For 6 crystals of space group P4/mmm that contain boron, we calculated the elastic constant C44, volume per atom and elastic constant C12 with PET-OMat-S, using UPET 0.3.1, and collect the results in the following table.

| crystal | C44 (GPa) | volume per atom (Å³) | C12 (GPa) |
|---|---|---|---|
| Na4BN2Cl | 0 | 26.2 | 16.01 |
| Mg6Zn2BN | 30 | 17.3 | 27.18 |
| HfTiB2 | 19 | 13.0 | 211.10 |
| FeCo2SnB | 74 | 11.6 | 80.56 |
| La2AlBO6 | 159 | 10.3 | 130.98 |
| CoNiB2 | 60 | 7.8 | 260.95 |

Of all entries, La2AlBO6 shows the highest elastic constant C44, at 159 GPa, while Na4BN2Cl shows the lowest elastic constant C44, at 0 GPa. In most cases, a higher elastic constant C44 goes together with a smaller volume per atom. A comparison of Mg6Zn2BN with HfTiB2 runs against this tendency: Mg6Zn2BN has a higher elastic constant C44 (30 GPa against 19 GPa), and yet its volume per atom, 17.3 Å³, is larger than the 13.0 Å³ of HfTiB2.